## Crystals of two elements: calculated Fermi velocity and density of states near the Fermi level

The table lists Fermi velocity and density of states near the Fermi level for 8 crystals of two elements, all calculated at the TM level with VASP 6.6.1. Relaxation of the structures was done separately, with r2SCAN, before the runs listed here.

| crystal | mean Fermi velocity (×10⁵ m/s) | DOS within 0.2 eV of the Fermi level (states/eV per atom) |
|---|---|---|
| NbAl3 (I4/mmm) | 2.92 | 0.2 |
| TiMo (P4/nmm) | 3.13 | 1.4 |
| InPt3 (Cu3Au type) | 3.92 | 0.8 |
| NbNi3 (I4/mmm) | 4.00 | 0.4 |
| Ti2Pd (I4/mmm) | 4.18 | 0.6 |
| WMo (P4/nmm) | 5.15 | 0.5 |
| PdTe (NiAs type) | 5.64 | 0.5 |
| NbRh (P4/mmm) | 6.06 | 0.8 |

Within this set, the Fermi velocity cannot be read off from the density of states near the Fermi level. Between NbAl3 (2.92 ×10⁵ m/s) and NbRh (6.06 ×10⁵ m/s) lies the whole spread of Fermi velocity in this table.